# Computed elastic constant C12, Poisson's ratio and effective electron mass across crystals that contain oxygen

Calculated with PBE in VASP, the elastic constant C12, Poisson's ratio and effective electron mass of 9 crystals that contain oxygen are collected in the table below. Some of these crystals exist only on paper, and calculations like these do not tell which ones can be made.

```
crystal             C12 (GPa)  Poisson's ratio  electron mass (mₑ)
BPO4 (I-4)             -37.24            0.112                0.58
GeO2 (P4_12_12)         -0.19            0.025                0.47
AgIO3 (P6_3)            24.88            0.463                1.19
BaSrZr2O6 (P4/mmm)      77.93            0.252                0.51
GaInCu2O4 (P-3m1)       78.19            0.356                0.45
NaAlO2 (R-3m)           89.62            0.218                0.38
ZrHfPb2O6 (R3m)         95.36            0.302                0.36
ZnCdSn2O6 (R3)         122.82            0.367                0.16
GaInO3 (P6_3/mmc)      133.91            0.310                0.18
```

Effective electron mass and elastic constant C12 tend to move in opposite directions here, with some exceptions. Compare AgIO3 with BPO4. The effective electron mass of AgIO3 is larger (1.19 mₑ against 0.58 mₑ), yet its elastic constant C12 (24.88 GPa) is higher than that of BPO4 (-37.24 GPa).